The table lists formation energy, Young's modulus, Poisson's ratio and density for 7 crystals that contain hafnium, calculated with PET-MAD-S 1.6 in UPET.

| crystal | formation energy (eV/atom) | Young's modulus (GPa) | Poisson's ratio | density (g/cm³) |
|---|---|---|---|---|
| HfTiC2 (Pmmn) | -1.06 | 418.7 | 0.1878 | 9.12 |
| Zr3HfCN3 (R3m) | -1.77 | 347.4 | 0.2178 | 8.55 |
| ZrHf2PC (R3m) | -0.93 | 204.8 | 0.2398 | 9.41 |
| Zr3HfN4 (C2/m) | -1.97 | 325.4 | 0.2422 | 8.77 |
| HfTiGe2 (P2_1/m) | -0.64 | 158.7 | 0.2781 | 8.99 |
| HfAuGe (I4/mmm) | -0.46 | 123.7 | 0.3580 | 13.75 |
| ZrHfH4 (Fd-3m) | -0.56 | 70.7 | 0.3874 | 8.42 |

- No crystal here exceeds the Young's modulus of HfTiC2, which is 418.7 GPa, and none falls below that of ZrHfH4, which is 70.7 GPa.
- The Young's modulus and the Poisson's ratio tend to move in opposite directions: a higher Young's modulus usually comes with a lower Poisson's ratio.
- Zr3HfN4 and ZrHf2PC go against this. The Young's modulus is 325.4 GPa for Zr3HfN4 and 204.8 GPa for ZrHf2PC, while the Poisson's ratio is 0.2422 for Zr3HfN4 and 0.2398 for ZrHf2PC, so Zr3HfN4 has the higher Poisson's ratio despite its higher Young's modulus.
- Of the crystals in the table, 3 contain carbon. Their mean Young's modulus is 323.6 GPa, and that of the others is 169.6 GPa.